The formation energy and mean nearest-neighbour distance given here for 16 crystals of four elements are results of OFR2 calculations run in VASP.

| crystal | formation energy (eV/atom) | mean nearest-neighbour distance (Å) |
|---|---|---|
| Ba2NbAlO6 (Fm-3m) | -3.10 | 2.1371 |
| Ba2Al3GaO8 (P3) | -2.89 | 1.9118 |
| Ba2TiSnO6 (Fm-3m) | -2.82 | 2.1620 |
| LuAl2BiO6 (P4/mmm) | -2.64 | 2.0021 |
| Nb2GaInO8 (P2) | -2.40 | 1.9337 |
| ZrHfTi2N4 (Pmm2) | -1.87 | 2.1734 |
| HfTi2VN4 (Pmm2) | -1.71 | 2.1156 |
| AlGaAg2O4 (P-6m2) | -1.69 | 1.9908 |
| TiGeN2O (Cc) | -1.28 | 1.8042 |
| Zr3Al3PdRh2 (P-62m) | -0.85 | 2.6538 |
| CsMg4As2P (P4/mmm) | -0.73 | 2.7630 |
| AlGaAg2S4 (I-4) | -0.71 | 2.3285 |
| Lu4GeSnTe2 (I-4) | -0.53 | 2.7808 |
| AlGa4In3As8 (Pm) | -0.35 | 2.4749 |
| AlGaSbAs (R3m) | -0.27 | 2.5079 |
| CdAu2SiTe4 (I-42m) | -0.11 | 2.6284 |

A larger mean nearest-neighbour distance mostly goes with a higher formation energy in this table. Ba2NbAlO6 and TiGeN2O are one exception to this tendency: Ba2NbAlO6 has the larger mean nearest-neighbour distance (2.1371 Å against 1.8042 Å), yet its formation energy is lower (-3.10 eV/atom against -1.28 eV/atom). A similar mean nearest-neighbour distance does not imply a similar formation energy: Ba2NbAlO6 and ZrHfTi2N4 have mean nearest-neighbour distances of 2.1371 Å and 2.1734 Å but formation energies of -3.10 eV/atom and -1.87 eV/atom.